## Sheets that contain chlorine: minimum direct gap, electron affinity and in-plane Young's modulus

The calculations used PBE in GPAW 26.7.0 and cover 9 sheets that contain chlorine. For each, the table gives the minimum direct gap, electron affinity and in-plane Young's modulus.

| crystal | minimum direct gap (eV) | electron affinity (eV) | in-plane Young's modulus (N/m) |
|---|---|---|---|
| CdCl2 | 3.91 | 4.12 | 24.12 |
| ScCl3 | 3.93 | 4.30 | 19.41 |
| CdSiCl6 | 3.78 | 3.86 | 16.36 |
| PbCl2 | 3.64 | 4.30 | 16.20 |
| SnPbCl4 | 2.91 | 4.35 | 16.19 |
| CdGeCl6 | 2.57 | 5.22 | 15.40 |
| CdSnCl6 | 3.02 | 4.99 | 14.19 |
| InCl | 2.79 | 2.46 | 11.01 |
| AuCl | 2.24 | 3.58 | 6.18 |

Of all crystals listed, ScCl3 has the largest minimum direct gap (3.93 eV), while AuCl has the smallest minimum direct gap (2.24 eV). In most cases, the crystals with the higher in-plane Young's modulus also have the larger minimum direct gap. CdCl2 and ScCl3 run against this tendency. CdCl2 has the higher in-plane Young's modulus of the two (24.12 N/m against 19.41 N/m), yet its minimum direct gap is smaller (3.91 eV against 3.93 eV). PbCl2 and SnPbCl4 match closely in in-plane Young's modulus (16.20 N/m, 16.19 N/m) but not in minimum direct gap (3.64 eV, 2.91 eV).